With PBEsol in GPAW, we calculate the density of states near the Fermi level and formation energy of 15 crystals that contain cobalt and list them below.

```
crystal             DOS within 0.2 eV of the Fermi level (states/eV per atom)  formation energy (eV/atom)
FeCoNi2 (Heusler)                                                         1.8                        0.13
CoNiRu2 (Cm)                                                              1.3                        0.13
Co3Cu (Cmmm)                                                              1.1                        0.12
CoAg2Sn (P4/nmm)                                                          0.5                        0.06
Fe3Co3PtW (P-4m2)                                                         1.0                       -0.01
CoNi3PtGe (P3m1)                                                          1.3                       -0.11
Co3Sn2TeSe (R3m)                                                          0.6                       -0.14
TiTaCo2 (P4/mmm)                                                          1.3                       -0.25
AlCo2Rh (Immm)                                                            1.0                       -0.28
Ti2AlCo4Ag (Cmmm)                                                         0.4                       -0.32
CoPd2Si6 (Immm)                                                           0.2                       -0.39
Co2Pd2RuSi5 (P4mm)                                                        0.5                       -0.44
CoPdSiGe (Pmn2_1)                                                         0.3                       -0.46
Al3CoPtIr (P4mm)                                                          0.4                       -0.80
CaCoNiP2 (I-4m2)                                                          0.7                       -0.91
```

The formation energy and the density of states near the Fermi level mostly go up together in this table. Ti2AlCo4Ag and CaCoNiP2 break the tendency. The formation energy is higher for Ti2AlCo4Ag (-0.32 eV/atom, against -0.91 eV/atom), while the density of states near the Fermi level is lower for Ti2AlCo4Ag (0.4 states/eV per atom, against 0.7 states/eV per atom).

These calculations do not show which of the crystals can actually be made, and some are known only on paper.